In the following table, 9 crystals that contain lutetium are compared by their formation energy and band gap, as calculated with PBE in ABINIT 10.8.3. Unlike the other columns, the mean atomic mass is derived from the formula rather than from the calculations.

| crystal | mean atomic mass (u) | formation energy (eV/atom) | band gap (eV) |
|---|---|---|---|
| LuRu5 (P6/mmm) | 113.4 | 0.1683 | 0.000 |
| LuNi5 (P6/mmm) | 78.1 | -0.3161 | 0.000 |
| LuAlBi2O6 (R3) | 71.6 | -2.0897 | 2.881 |
| LuTi5 (P6/mmm) | 69.1 | 0.2560 | 0.000 |
| LuYO3 (P3m1) | 62.4 | -3.4601 | 4.121 |
| LuYO3 (R3c) | 62.4 | -3.4955 | 4.339 |
| LuGaO3 (C2/m) | 58.5 | -2.5463 | 2.973 |
| LuAl5 (P6/mmm) | 51.6 | -0.1258 | 0.000 |
| LaLuAl2O6 (P-3m1) | 46.4 | -3.0948 | 3.264 |

Across the table, the band gap is usually smaller where the formation energy is higher. The 5 crystals that contain oxygen have a mean band gap of 3.516 eV, compared with 0.000 eV for the rest.